**Crystals that contain hafnium: computed density, volume per atom and degree of spin polarisation near the Fermi level**

The table lists the density, volume per atom and degree of spin polarisation near the Fermi level of 6 crystals that contain hafnium, which we calculate with PBEsol in the unnamed plane-wave code.

```
crystal           density (g/cm³)  volume per atom (Å³)  degree of spin polarisation (%)
Sr2HfRuO6 (I4/m)             7.21                  12.7                            94.23
Hf2TiSe6 (Immm)              7.51                  21.6                            53.33
HfCr4C5 (R-3m)               8.20                   9.0                            48.03
ZrHfV2N4 (Cmmm)              8.63                  10.3                            36.00
Hf2Ti2VN5 (Imm2)             9.46                  10.1                             6.23
Hf2NbVN4 (C2/m)             11.00                  10.5                             3.19
```

- The degree of spin polarisation near the Fermi level is highest for Sr2HfRuO6, at 94.23 %, and lowest for Hf2NbVN4, at 3.19 %.
- We rank the crystals by degree of spin polarisation near the Fermi level and by density and obtain two sequences that mirror each other.
- Averaging over the 3 crystals that contain vanadium, we obtain a degree of spin polarisation near the Fermi level of 15.14 %. The remaining crystals average 65.20 %.